This entry collects band gaps for 11 crystals that contain bromine. The values come from SCAN calculations carried out in VASP 6.6.1. Structural relaxation was carried out separately, with PBEsol, before these values were calculated. The mean atomic mass given for each crystal follows from its formula alone.

```
crystal     structure  mean atomic mass (u)  band gap (eV)
CsPbBr3          Amm2                   116           2.02
Pt2BrN          P-4m2                   121           0.00
NaBr        rock salt                    51           4.96
BaNa4S2Br2     P4/mmm                    50           2.62
CsVBr3       P6_3/mmc                    85           1.63
NaLi3Br4        Pm-3m                    45           5.63
Rb4Sb3Br3          Cm                    95           0.00
K3MoBr6         Fm-3m                    69           2.36
Cs2SnBr6        Fm-3m                    96           1.65
CsPbBr3        I4/mcm                   116           2.02
K4Sb3Br3           Cm                    76           0.00
```

Averaged over the 3 crystals that contain sodium, the band gap is 4.40 eV, compared with 1.21 eV for the others. As a rule, though not always, a larger band gap comes with a lower mean atomic mass. CsPbBr3 (Amm2) and K4Sb3Br3 run against this trend. The band gap of CsPbBr3 (Amm2) is larger (2.02 eV versus 0.00 eV), while its mean atomic mass is higher (116 u versus 76 u).